For 9 point defects in crystals that contain copper we collect here the change in volume per atom and substitution energy, obtained from calculations with PBEsol in VASP 6.6.1.

```
crystal     crystal structure                      defect  change in volume (%)  substitution energy (eV)
Cu2O                    Pn-3m   P-doped, cell of 24 atoms                   5.8                       2.4
CuO                  P4_2/mmc   P-doped, cell of 32 atoms                   3.3                       2.1
InCuO2                   R-3m  Cd-doped, cell of 28 atoms                   0.6                       1.8
CdCu2SnSe4              I-42m  Sb-doped, cell of 32 atoms                   0.6                       1.1
HfZnCu2S4                 I-4  Ag-doped, cell of 32 atoms                   1.7                       0.4
Cu2Sb                  P4/nmm  Fe-doped, cell of 24 atoms                  −0.4                       0.3
Cu2HgSnS4               I-42m  Ag-doped, cell of 32 atoms                  −0.9                       0.2
Al2NiCu                  P2/m  Si-doped, cell of 32 atoms                  −0.7                       0.1
NbCu                NiAs type  Ta-doped, cell of 32 atoms                   0.0                       0.0
```

On the whole, the substitution energy is higher in crystals whose change in volume per atom is larger, although not in every case. One exception is Ta-doped NbCu: its change in volume per atom of 0.0 % is larger than that of Ag-doped Cu2HgSnS4 (−0.9 %), but its substitution energy, 0.0 eV, is lower than the 0.2 eV of Ag-doped Cu2HgSnS4. If we separate out the 3 crystals that contain oxygen, their mean substitution energy comes to 2.1 eV, while the rest average 0.4 eV.